### Work function, density of states near the Fermi level and surface energy in films that contain carbon

The table below lists the work function, density of states near the Fermi level and surface energy of 9 films that contain carbon, all of which I calculated with PBEsol in VASP.

| crystal | crystal structure | film | work function (eV) | DOS within 0.2 eV of the Fermi level (states/eV per atom) | surface energy (J/m²) |
|---|---|---|---|---|---|
| HfTaC2(10-10) | R-3m | 5.5 Å | 4.2 | 0.554 | 4.04 |
| WMoC(001) | P2_1/c | 12.1 Å | 4.3 | 0.575 | 3.47 |
| Nb2C(10-10) | CdI2 type | 10.8 Å | 3.3 | 0.700 | 3.35 |
| Nb2CN(11-20) | P-3m1 | 10.5 Å | 4.1 | 0.560 | 3.32 |
| Hf2V2CN3(010) | C2/m | 4.6 Å | 3.7 | 0.698 | 2.92 |
| TaMoCN(11-20) | P-6m2 | 5.8 Å | 3.9 | 0.533 | 2.83 |
| Zr2CS(11-20) | P6_3/mmc | 8.5 Å | 3.2 | 0.467 | 2.47 |
| Si7C(010) | Cm | 9.1 Å | 4.9 | 0.290 | 1.26 |
| Si2GeC(11-20) | R3m | 10.1 Å | 4.5 | 0.302 | 0.58 |

The density of states near the Fermi level ranges from 0.290 states/eV per atom for Si7C(010) to 0.700 states/eV per atom for Nb2C(10-10). A higher density of states near the Fermi level mostly goes with a higher surface energy in this table. The surface energy of Hf2V2CN3(010) is lower than that of HfTaC2(10-10) (2.92 J/m² against 4.04 J/m²), even though Hf2V2CN3(010) has the higher density of states near the Fermi level (0.698 states/eV per atom against 0.554 states/eV per atom).